Defect formation energy, density of states near the Fermi level and maximum shift of a host atom of point defects in crystals that contain carbon from calculation

Listed below are 12 point defects in crystals that contain carbon, each with its defect formation energy, density of states near the Fermi level and maximum shift of a host atom as calculated with PBEsol in GPAW.

| crystal | crystal structure | defect | defect formation energy (eV) | DOS within 0.4 eV of the Fermi level (states/eV per atom) | max. shift of a host atom (Å) |
|---|---|---|---|---|---|
| Ti2Ta3C5 | C2/m | Ta vacancy (site 1 of 2), cell of 29 atoms | 6.24 | 0.252 | 0.079 |
| WSiC2 | R3m | Si vacancy, cell of 27 atoms | 3.93 | 0.380 | 0.303 |
| Ge2PbC3 | P3m1 | Cu interstitial, cell of 25 atoms | 3.45 | 0.223 | 0.348 |
| Si5GeC4 | Cm | Cu interstitial, cell of 31 atoms | 3.20 | 0.092 | 0.452 |
| Si2Ge5C | P3m1 | Ge vacancy (site 3 of 5), cell of 31 atoms | 2.49 | 0.187 | 0.478 |
| SiC | I4/mmm | Si vacancy, +2% biaxial strain in the (001) plane, cell of 31 atoms | 2.46 | 0.249 | 0.105 |
| Ta4NbC5 | C2/m | H interstitial, cell of 31 atoms | 1.78 | 0.311 | 0.147 |
| Si2GeC | P3m1 | Cu interstitial, cell of 33 atoms | 1.67 | 0.172 | 0.673 |
| Hf2InC | P6_3/mmc | Hf-on-In antisite, cell of 32 atoms | 1.61 | 0.405 | 0.043 |
| Si3GeC2 | P3m1 | Ge-on-C antisite (site 2 of 2), cell of 24 atoms | 1.16 | 0.207 | 0.420 |
| Ti4AlInC2 | P-6m2 | Ti-on-In antisite, −1.5% biaxial strain in the (0001) plane, cell of 32 atoms | 1.04 | 0.554 | 0.025 |
| Ge3C | R3m | Ge-on-C antisite, cell of 28 atoms | 0.32 | 0.159 | 0.379 |

The defect formation energy ranges from 0.32 eV for the Ge-on-C antisite in Ge3C to 6.24 eV for the Ta vacancy in Ti2Ta3C5. Across these crystals, the maximum shift of a host atom does not follow the defect formation energy in any evident way.